## Films with (110) faces that contain nitrogen: band gap, electron affinity and ionisation energy

For 8 films with (110) faces that contain nitrogen, the band gap, electron affinity and ionisation energy listed here were obtained from calculations with LDA, carried out in CP2K. The crystal structures had previously been relaxed with PBE, and these calculations were made on the relaxed structures.

| crystal | crystal structure | film | band gap (eV) | electron affinity (eV) | ionisation energy (eV) |
|---|---|---|---|---|---|
| In2PN(110) | – | 8 Å, N at the surface | 0.18 | 5.01 | 5.19 |
| Sc2AlN3(110) | I4/mmm | 6.6 Å | 0.74 | 3.24 | 3.99 |
| ScN(110) | rock salt | 6.4 Å | 0.88 | 2.99 | 3.88 |
| ScAl2GaN4(110) | P4mm | 10.7 Å | 0.91 | 3.54 | 4.45 |
| Y2Sc2InN5(110) | I4/mmm | 4.8 Å | 0.96 | 2.79 | 3.75 |
| YN(110) | rock salt | 6.9 Å | 0.97 | 2.26 | 3.22 |
| InN(110) | zinc blende | 3.6 Å | 1.13 | 4.72 | 5.86 |
| BN(110) | zinc blende | 5.1 Å | 2.43 | 4.42 | 6.85 |

The values of band gap lie between 0.18 eV, found for In2PN(110), and 2.43 eV, found for BN(110). No clear relation between the band gap and the ionisation energy can be discerned in this table.